Each row of the table below is one of 7 crystals that contain germanium. The columns give the density of states near the Fermi level, degree of spin polarisation near the Fermi level and maximum atomic spin moment, which we calculated with HISS in the unnamed code. Before these calculations, the crystal structures had been relaxed with PBEsol.

\begin{tabular}{lrrr}
\hline
crystal & DOS within 0.2 eV of the Fermi level (states/eV per atom) & degree of spin polarisation (\%) & max. spin moment of an atom (μB) \\
\hline
MnAlGe (P4/nmm) & 0.29 & 48.3 & 3.6 \\
FeGe2 (I4/mcm) & 0.20 & 35.9 & 2.5 \\
MnRuGe (P6\_3/mmc) & 0.29 & 34.1 & 4.1 \\
Mn3Ge (P6\_3/mmc) & 0.35 & 28.8 & 3.6 \\
MnPtGe (P6\_3/mmc) & 0.24 & 9.3 & 4.3 \\
MnGe2 (I4/mcm) & 0.32 & 7.5 & 3.2 \\
MnCoGe (P6\_3/mmc) & 0.21 & 5.5 & 3.9 \\
\hline
\end{tabular}

Sorting the crystals by degree of spin polarisation near the Fermi level did not put the density of states near the Fermi level in any clear order. Of all the crystals, Mn3Ge had the highest density of states near the Fermi level (0.35 states/eV per atom), while FeGe2 had the lowest (0.20 states/eV per atom).